Calculated minimum direct gap and effective electron mass of crystals that contain antimony

This table gives calculated minimum direct gap and effective electron mass for 11 crystals that contain antimony. The method is PBE, and the calculations were done in VASP 6.6.1. The crystal structures were relaxed beforehand with PBEsol. The mean atomic mass is taken from the formula of each crystal. It is not a result of the calculations. Such calculations leave open whether every one of these crystals can be made. Some of them exist only on paper.

```
crystal	mean atomic mass (u)	minimum direct gap (eV)	electron mass (mₑ)
Al4GaSbAs4 (R3m)	59.9	0.7	0.35
Ba2ScSbO6 (P4/mmm)	53.7	0.8	0.36
BaCaMg4Sb4 (P2/m)	76.2	0.8	0.29
Sr4Sb2O (I4/mmm)	87.1	1.0	0.21
Al6SbAs3P2 (Cm)	47.5	1.1	0.33
Al6SbAs2P3 (C2)	43.9	1.2	0.29
Ca4SbPO (I4mm)	47.0	1.3	0.25
NbSn2SbO6 (Amm2)	54.8	1.3	0.39
NbGe2SbO6 (Amm2)	45.6	1.8	0.45
Sr2NbSbO6 (Amm2)	48.6	2.6	1.75
NaSbF6 (Fm-3m)	32.3	5.0	0.90
```

In most pairs of crystals, the one with the higher mean atomic mass has the smaller minimum direct gap. Not every crystal fits. Sr2NbSbO6 has the higher mean atomic mass (48.6 u, against 43.9 u for Al6SbAs2P3) but the larger minimum direct gap (2.6 eV, against 1.2 eV).

The tendency also fails for NbSn2SbO6 and Al6SbAs3P2. With 54.8 u against 47.5 u, NbSn2SbO6 has the higher mean atomic mass, but its minimum direct gap is larger: 1.3 eV compared with 1.1 eV for Al6SbAs3P2. NaSbF6 has the largest minimum direct gap in the table, 5.0 eV. The smallest minimum direct gap belongs to Al4GaSbAs4, at 0.7 eV.